## Crystals of the CsCl type: Drude plasma energy and lattice parameter a

For 9 crystals of the CsCl type, the table gives Drude plasma energy and lattice parameter a. The values come from SCAN calculations that I run in VASP.

| crystal | Drude plasma energy (eV) | a (Å) |
|---|---|---|
| TaNb | 9.2 | 3.282 |
| TaW | 8.4 | 3.202 |
| TaMo | 8.3 | 3.200 |
| WMo | 7.5 | 3.146 |
| AuIr | 7.9 | 3.128 |
| ReW | 9.1 | 3.111 |
| AlIr | 4.2 | 2.962 |
| VCr | 7.5 | 2.883 |
| AlNi | 7.4 | 2.856 |

TaNb has the largest lattice parameter a in the table, 3.282 Å, and AlNi the smallest, 2.856 Å. On the whole, the lattice parameter a rises with the Drude plasma energy: where the Drude plasma energy is higher, the lattice parameter a tends to be larger too. Against this tendency, ReW has a higher Drude plasma energy than TaMo (9.1 eV against 8.3 eV) and yet a smaller lattice parameter a (3.111 Å against 3.200 Å).